Computed surface energy, density of states near the Fermi level, work function and mean nearest-neighbour distance for films with (010) faces that contain silicon

For 9 films with (010) faces that contain silicon, the table gives the surface energy, density of states near the Fermi level, work function and mean nearest-neighbour distance as obtained from PBE calculations carried out with the unnamed plane-wave code.

```
crystal          crystal structure   film  surface energy (J/m²)  DOS within 0.2 eV of the Fermi level (states/eV per atom)  work function (eV)  mean nearest-neighbour distance (Å)
W2MoSi4Ge2(010)               Imm2  9.8 Å                    2.2                                                       0.57                4.80                                2.584
PdPtSiGe(010)               Pmc2_1  6.2 Å                    1.6                                                       0.53                4.77                                2.396
Ni3PdSi4(010)               P2_1/m  8.5 Å                    1.6                                                       0.39                4.73                                2.276
HfVSi4(010)                   Amm2  7.1 Å                    1.6                                                       0.42                4.55                                2.481
NiPdSiGe(010)               P2_1/m  5.2 Å                    1.2                                                       0.41                4.51                                2.312
WSiGe(010)                    Pmmn  8.1 Å                    1.8                                                       0.71                4.48                                2.609
W2Si3Ge(010)                  Amm2  6.9 Å                    2.1                                                       0.65                4.33                                2.543
Si2Ge3Sn2C(010)                 Cm  7.8 Å                    0.4                                                       0.34                4.28                                2.235
GdScSi2(010)                  Amm2  8.3 Å                    1.6                                                       0.96                3.59                                2.639
```

Of the crystals listed, GdScSi2(010) has the highest density of states near the Fermi level, 0.96 states/eV per atom, and Si2Ge3Sn2C(010) the lowest, 0.34 states/eV per atom. Crystals with a higher density of states near the Fermi level tend to have a larger mean nearest-neighbour distance as well, although the trend is not without exceptions. PdPtSiGe(010) and HfVSi4(010) go against this trend. PdPtSiGe(010) has the higher density of states near the Fermi level of the two (0.53 states/eV per atom against 0.42 states/eV per atom), yet its mean nearest-neighbour distance, 2.396 Å, is smaller than that of HfVSi4(010), 2.481 Å.